## Calculated maximum atomic spin moment and volume per atom of crystals that contain arsenic

The maximum atomic spin moment and volume per atom of 10 crystals that contain arsenic were obtained from PBE+U calculations run in VASP, and the results are tabulated here. The mean atomic mass was taken from the formula and was not calculated.

| crystal | max. spin moment of an atom (μB) | volume per atom (Å³) | mean atomic mass (u) |
|---|---|---|---|
| Ni3As4O6F6 (I-43m) | 1.83 | 13.69 | 36.1 |
| Ca2CrAs2O9 (P2_1/m) | 2.24 | 13.30 | 30.4 |
| NaCrAsO4 (P-1) | 3.72 | 15.41 | 30.6 |
| SrCr2As2O8 (P1) | 3.74 | 15.60 | 36.1 |
| Mn3AsO7 (R3m) | 4.01 | 12.85 | 32.0 |
| EuIrAs (P2_13) | 6.72 | 23.41 | 139.7 |
| BaEuSi4As4 (P4_2mc) | 6.75 | 25.00 | 70.1 |
| KGdAsP (P2_12_12_1) | 6.91 | 28.98 | 75.6 |
| GdPdPtAs2 (P4/nmm) | 6.91 | 19.47 | 121.7 |
| Sr2GdSb2As2 (Fdd2) | 6.92 | 30.24 | 103.7 |

Of the crystals in the table, Sr2GdSb2As2 had the largest volume per atom, at 30.24 Å³, and Mn3AsO7 the smallest, at 12.85 Å³. In most cases, a larger volume per atom went with a larger maximum atomic spin moment.

The tendency did not hold for Ni3As4O6F6 and Mn3AsO7. Ni3As4O6F6 had a volume per atom of 13.69 Å³ and a maximum atomic spin moment of 1.83 μB, while Mn3AsO7 had 12.85 Å³ and 4.01 μB, so the larger volume per atom came with the smaller maximum atomic spin moment. The 5 crystals that contain oxygen had a mean volume per atom of 14.17 Å³, the others one of 25.42 Å³.